### Films with (110) faces: minimum direct gap and ionisation energy

Below are 10 films with (110) faces. The minimum direct gap and ionisation energy in the table come from TPSS calculations run in VASP. The crystal structures were relaxed with PBE beforehand, and these calculations use those geometries.

| crystal | crystal structure | film | minimum direct gap (eV) | ionisation energy (eV) |
|---|---|---|---|---|
| In2Ge2O7(110) | C2/m | 16.0 Å | 1.798 | 7.41 |
| TiO2(110) | rutile | 13.1 Å | 2.159 | 7.41 |
| V2Cd2O7(110) | C2/m | 5.5 Å | 2.681 | 7.26 |
| Li2BrCl(110) | P4/mmm | 10.7 Å | 5.648 | 6.97 |
| SiS2(110) | I-42d | 13.4 Å | 2.662 | 6.86 |
| Cs2PtBr6(110) | – | 8 Å, Br at the surface | 1.818 | 6.46 |
| ZnO(110) | zinc blende | 9.8 Å | 1.222 | 5.93 |
| HgSe(110) | zinc blende | 11.1 Å | 0.405 | 5.34 |
| Li3As(110) | Fm-3m | 19.5 Å | 1.322 | 3.96 |
| RbAu(110) | CsCl type | 11.9 Å | 0.982 | 3.48 |

For the 4 crystals that contain oxygen, the mean ionisation energy comes to 7.00 eV, compared with 5.51 eV for all other entries. There is a tendency for the ionisation energy to be higher where the minimum direct gap is larger. The trend breaks for SiS2(110) and In2Ge2O7(110). Although SiS2(110) has the larger minimum direct gap of the two (2.662 eV and 1.798 eV), its ionisation energy is lower, at 6.86 eV against 7.41 eV.